Comparing minimum direct gaps among crystals that contain phosphorus

The following table gives calculated values for the minimum direct gaps of 16 crystals that contain phosphorus. The calculations were carried out in GPAW with LDA. These calculations start from crystal structures that had been relaxed with r2SCAN+rVV10. Only the mean atomic mass is not a calculated quantity here, as it follows from the formula.

```
crystal     structure  minimum direct gap (eV)  mean atomic mass (u)
YPbPI2          P-6m2                    0.933                 116.2
ScPbPI2         P-6m2                    1.010                 107.4
GaBAsP            R3m                    1.196                  46.6
Al3B5P2N6        P3m1                    0.186                  17.6
NbTl3P2Cl2       Fmm2                    1.036                 104.9
ScPbPBr2        P-6m2                    1.075                  88.6
SnPS3             R-3                    1.584                  49.2
BP           P6_3/mmc                    0.817                  20.9
NiPSe3            R-3                    0.268                  65.3
Mn2P2Se3S3         R3                    0.984                  50.5
NiPS3            C2/m                    0.505                  37.2
SnPBr            P3m1                    1.030                  76.5
MgSnP2S6           C2                    2.058                  39.7
SnPHO3             Cc                    3.472                  33.1
Al2B4P3N3        Amm2                    1.235                  19.3
GaB2PN2          Amm2                    0.931                  25.1
```

In this table, minimum direct gap and mean atomic mass show no clear relation to each other. The 4 crystals that contain tin have a mean minimum direct gap of 2.036 eV, while the others have a mean of 0.848 eV. The crystals YPbPI2 and GaB2PN2 agree closely in minimum direct gap (0.933 eV against 0.931 eV) but differ markedly in mean atomic mass (116.2 u against 25.1 u). Of the crystals in the table, SnPHO3 has the largest minimum direct gap, 3.472 eV, and Al3B5P2N6 has the smallest, 0.186 eV.